We calculate the densities of states near the Fermi level of 12 crystals of three elements with PBEsol in Elk 10.4.9 and collect the values in the table below. The structures come from a prior relaxation with PBE. The mean atomic mass is not a result of the calculations but follows from the formula.

| crystal | structure | DOS within 0.2 eV of the Fermi level (states/eV per atom) | mean atomic mass (u) |
|---|---|---|---|
| ZnBe4Ag | F-43m | 0.149 | 35 |
| Li2AlAg | Heusler | 0.314 | 37 |
| TiRuSi2 | P4/mmm | 0.599 | 51 |
| Mo3PC2 | R32 | 0.289 | 57 |
| ZrAlNi | P-62m | 0.530 | 59 |
| WMoN2 | P3m1 | 0.677 | 77 |
| Al2CoPt | Heusler | 0.380 | 77 |
| TaWC2 | R-3m | 0.381 | 97 |
| Al4Pt3Rh | R3 | 0.466 | 100 |
| LiIn2Pt | Heusler | 0.250 | 108 |
| MnPtSb | half-Heusler | 0.310 | 124 |
| InPt6Bi | P4/mmm | 0.452 | 187 |

The density of states near the Fermi level ranges from 0.149 states/eV per atom for ZnBe4Ag to 0.677 states/eV per atom for WMoN2. Across these crystals, the mean atomic mass does not follow the density of states near the Fermi level in any clear way.